This table contains 12 crystals that contain vanadium. Their elastic constant C11, maximum zone-centre phonon frequency without LO shift and elastic constant C33 were not taken from experiment but calculated with MACE-MPA-0 in MACE. It is not shown by calculations of this type that all of these crystals can be made. Some have so far only been described on paper.

```
crystal            C11 (GPa)  max. phonon at Γ, no LO shift (cm⁻¹)  C33 (GPa)
HfTiV2Si4 (R3m)        174.1                                 353.2      176.4
V2CoAu (P4/mmm)        186.8                                 249.3      203.3
Ti2V2SiGe (P4mm)       192.6                                 363.4      314.4
Zr2V3Mn (R-3m)         194.7                                 199.9      190.4
KLaV2O6 (P4/mmm)       239.3                                 439.9      259.4
NdGdV2O6 (P4/mmm)      281.6                                 653.9      284.2
V5Mn5Si6 (P31m)        298.7                                 406.8      298.7
Ti3V2CN4 (R-3m)        387.5                                 576.1      405.9
Hf2VN3 (P-3m1)         422.4                                 506.0      412.3
TiVMoN3 (P3m1)         424.8                                 482.2      309.1
VCr2WN4 (P3m1)         446.3                                 551.1      468.2
TaVMoC3 (P3m1)         541.9                                 616.2      544.2
```

- In general, a higher elastic constant C11 goes with a higher maximum zone-centre phonon frequency without LO shift in this table, although the relation does not hold for every pair.
- Against this tendency, the maximum zone-centre phonon frequency without LO shift of TiVMoN3 (482.2 cm⁻¹) is lower than that of NdGdV2O6 (653.9 cm⁻¹), even though the elastic constant C11 of TiVMoN3 (424.8 GPa) is higher than that of NdGdV2O6 (281.6 GPa).
- Likewise, a higher elastic constant C11 is obtained for Zr2V3Mn than for HfTiV2Si4 (194.7 GPa against 174.1 GPa), while the maximum zone-centre phonon frequency without LO shift of Zr2V3Mn, at 199.9 cm⁻¹, is lower than the 353.2 cm⁻¹ computed for HfTiV2Si4.
- At the upper end of the range of maximum zone-centre phonon frequency without LO shift lies NdGdV2O6 with 653.9 cm⁻¹. At the lower end lies Zr2V3Mn with 199.9 cm⁻¹.